The table below lists the defect formation energy and density of states near the Fermi level of 10 point defects in crystals that contain titanium, and every value in it was calculated with rev-vdW-DF2 in VASP.

```
crystal     crystal structure                                              defect  defect formation energy (eV)  DOS within 0.4 eV of the Fermi level (states/eV per atom)
TiPtS4                  P-3m1                 Ti-on-Pt antisite, cell of 24 atoms                          -2.4                                                       0.25
HfTiSe4                 P-3m1                    O interstitial, cell of 25 atoms                          -2.0                                                       0.29
TiWTe2Se2               P-6m2                    F interstitial, cell of 25 atoms                          -1.7                                                       0.48
TiMoTe2Se2               P3m1  Te-on-Se antisite (next to 3 Mo), cell of 24 atoms                           0.5                                                       0.46
TiSn2Se6                 C2/m         Se vacancy (next to 3 Sn), cell of 26 atoms                           0.6                                                       0.32
Ti2SnS6                 P-31m                         S vacancy, cell of 26 atoms                           0.9                                                       0.17
TiWSe4                  P-6m2         Se vacancy (next to 3 Ti), cell of 23 atoms                           1.5                                                       0.30
Hf2TiSe6                 C2/m                   Se interstitial, cell of 28 atoms                           1.6                                                       0.17
TiMoTe2S2                P3m1                        Ti vacancy, cell of 23 atoms                           3.4                                                       0.26
TiMoS4                  P-6m2          S vacancy (next to 3 Mo), cell of 23 atoms                           3.5                                                       0.33
```

The defect formation energy and the density of states near the Fermi level do not seem to follow each other in any clear way for the crystals listed. The defect energies shown are for neutral defects, with atoms exchanged with the pure elements.